## The effective electron mass and band gap of crystals that contain oxygen

The table below gives the effective electron mass and band gap of 8 crystals that contain oxygen, calculated with PBE in Quantum ESPRESSO. The geometries were taken from an earlier relaxation with LDA. Calculations of this kind do not show whether all of these crystals can be made, and some of them exist only on paper.

| crystal | structure | electron mass (mₑ) | band gap (eV) |
|---|---|---|---|
| ScTaGe2O6 | Fm-3m | 0.3 | 1.8 |
| TaAlGe2O6 | Fm-3m | 0.3 | 2.1 |
| YAl3O6 | R3 | 0.5 | 5.3 |
| ScAlO3 | R-3 | 2.7 | 4.6 |
| Ca4P2O | I4/mmm | 0.3 | 1.2 |
| Ba6Na2BiSbO12 | R-3 | 0.8 | 2.4 |
| BaSrZr2O6 | P4/mmm | 0.5 | 3.4 |
| SiGeO4 | C2 | 0.6 | 4.6 |

At 5.3 eV, the band gap of YAl3O6 is the largest in the table. The band gap of Ca4P2O, at 1.2 eV, is the smallest. Where the effective electron mass is larger, the band gap is generally larger too. The tendency does not hold for Ba6Na2BiSbO12 and YAl3O6. Here the crystal with the larger effective electron mass, Ba6Na2BiSbO12 (0.8 mₑ against 0.5 mₑ), has the smaller band gap (2.4 eV against 5.3 eV). For the 3 crystals that contain aluminium, the band gap averages 4.0 eV. The remaining entries average 2.7 eV.